Listed below are 8 crystals of two elements with their band gaps, as obtained from PBEsol+D3(BJ) calculations in Quantum ESPRESSO 7.5. Relaxed structures from PBE served as input for the calculations reported here. The mean atomic mass is not a calculated result but follows directly from the chemical formula.

| crystal | mean atomic mass (u) | band gap (eV) |
|---|---|---|
| Al2O3 (R-3c) | 20.4 | 5.8 |
| Ge3N4 (P6_3/m) | 39.1 | 1.8 |
| ZnO (wurtzite) | 40.7 | 0.6 |
| GaN (zinc blende) | 41.9 | 1.5 |
| SrF2 (fluorite) | 41.9 | 6.6 |
| Cu2O (Pn-3m) | 47.7 | 0.5 |
| Cu2Sb (P4/nmm) | 83.0 | 0.0 |
| MgIn3 (Cu3Au type) | 92.2 | 0.0 |

Crystals with a higher mean atomic mass tend to have a smaller band gap. One deviation is found for SrF2 and Ge3N4. The mean atomic mass is 41.9 u for SrF2 and 39.1 u for Ge3N4, while the band gap is 6.6 eV and 1.8 eV, so the band gap of SrF2 is larger despite its higher mean atomic mass.

Calculated band gaps from PBEsol+D3(BJ) usually fall below the measured ones.